We calculated the effective hole mass, lattice parameter a and effective electron mass of 9 crystals of space group I-4 that contain tellurium with LDA in VASP 6.6.1. The table collects the results.

```
crystal      hole mass (mₑ)  a (Å)  electron mass (mₑ)
MgZnHg2Te4              0.1  6.305                0.04
AlInCu2Te4              0.1  6.039                0.07
In2CdTe4                0.1  6.161                0.08
AlGaAg2Te4              0.2  6.210                0.07
MgZnCdHgTe4             0.2  6.306                0.07
Ga2CdTe4                0.2  6.028                0.30
MgZnCd2Te4              0.2  6.301                0.09
Al2CdTe4                0.3  6.068                0.30
BeTeO4                  2.2  4.857                0.59
```

In the table, the largest lattice parameter a belongs to MgZnCdHgTe4 (6.306 Å) and the smallest lattice parameter a to BeTeO4 (4.857 Å). In general, the effective electron mass is smaller for crystals whose lattice parameter a is larger. One exception is MgZnCd2Te4, whose lattice parameter a (6.301 Å) is larger than that of AlInCu2Te4 (6.039 Å) while its effective electron mass (0.09 mₑ) is larger than that of AlInCu2Te4 (0.07 mₑ).